# Calculated electron affinity, ionisation energy and band gap of films that contain oxygen

Below are 9 films that contain oxygen with their electron affinity, ionisation energy and band gap. Each value was computed in VASP 6.6.1 at the r2SCAN level. Geometry relaxation was done separately, using PBEsol.

| crystal | crystal structure | film | electron affinity (eV) | ionisation energy (eV) | band gap (eV) |
|---|---|---|---|---|---|
| SiO2(0001) | P3_121 | 5.4 Å | 4.47 | 8.617 | 4.145 |
| SiGeO4(010) | Cmmm | 12.3 Å | 5.24 | 8.144 | 2.907 |
| GeO2(001) | – | 7 Å, Ge at the surface | 6.27 | 7.402 | 1.134 |
| ZrTiO4(100) | C2/m | 10.1 Å | 3.83 | 6.226 | 2.392 |
| TiVO4(100) | Cmmm | 12.9 Å | 5.96 | 6.174 | 0.218 |
| TiGeO4(001) | P-42_1m | 17.6 Å | 4.03 | 6.013 | 1.983 |
| PtGeO3(010) | Cc | 11.7 Å | 5.31 | 5.982 | 0.671 |
| AlBiO3(11-20) | R3c | 8.0 Å | 3.44 | 5.887 | 2.449 |
| La2O3(0001) | P-3m1 | 12.1 Å | 1.23 | 5.712 | 4.481 |

The band gap is largest for La2O3(0001) and smallest for TiVO4(100). The two values are 4.481 eV and 0.218 eV. A larger band gap usually goes with a smaller electron affinity in this table.

SiO2(0001) goes against this. Its band gap is larger than that of ZrTiO4(100) (4.145 eV against 2.392 eV). Yet its electron affinity is larger (4.47 eV against 3.83 eV). The same break in the trend appears for SiGeO4(010) and TiGeO4(001). The band gap of SiGeO4(010) (2.907 eV) is larger than that of TiGeO4(001) (1.983 eV). Even so, the electron affinity of SiGeO4(010) (5.24 eV) is larger than that of TiGeO4(001) (4.03 eV).